Calculated layer spacing, energy above the bulk and mean nearest-neighbour distance of sheets that contain bismuth

For 9 sheets that contain bismuth I computed layer spacing, energy above the bulk and mean nearest-neighbour distance at the PET-OMat-S+D3(BJ) level in UPET. The table gives the values.

<table>
<tr><th>crystal</th><th>layer spacing (Å)</th><th>energy above the bulk (J/m²)</th><th>mean nearest-neighbour distance (Å)</th></tr>
<tr><td>Al2Cu2Bi2S3Cl8</td><td>11.580</td><td>0.24</td><td>2.2346</td></tr>
<tr><td>Bi2Te3</td><td>10.197</td><td>0.42</td><td>3.0955</td></tr>
<tr><td>Bi2Sb4Te9</td><td>10.123</td><td>0.40</td><td>3.0295</td></tr>
<tr><td>Bi4Te5Se</td><td>10.069</td><td>0.42</td><td>3.0700</td></tr>
<tr><td>Bi2Te2Se</td><td>9.918</td><td>0.42</td><td>3.0527</td></tr>
<tr><td>Bi2Sb2Te3Se3</td><td>9.882</td><td>0.37</td><td>2.9009</td></tr>
<tr><td>Bi4TeSe5</td><td>9.701</td><td>0.35</td><td>2.9170</td></tr>
<tr><td>YBiSe2S</td><td>9.452</td><td>0.38</td><td>2.7868</td></tr>
<tr><td>Bi2I5Br</td><td>6.904</td><td>0.19</td><td>3.0193</td></tr>
</table>

The largest value of mean nearest-neighbour distance in this set, 3.0955 Å, is that of Bi2Te3. The smallest, 2.2346 Å, is that of Al2Cu2Bi2S3Cl8. Sorting by mean nearest-neighbour distance shows a tendency: the crystals with a larger mean nearest-neighbour distance mostly have a higher energy above the bulk. Bi2I5Br and YBiSe2S are an exception. Bi2I5Br has the larger mean nearest-neighbour distance (3.0193 Å against 2.7868 Å). Yet its energy above the bulk is lower, at 0.19 J/m² against 0.38 J/m². A pair with similar mean nearest-neighbour distance but distinct energy above the bulk is Bi2Sb4Te9 (3.0295 Å, 0.40 J/m²) and Bi2I5Br (3.0193 Å, 0.19 J/m²).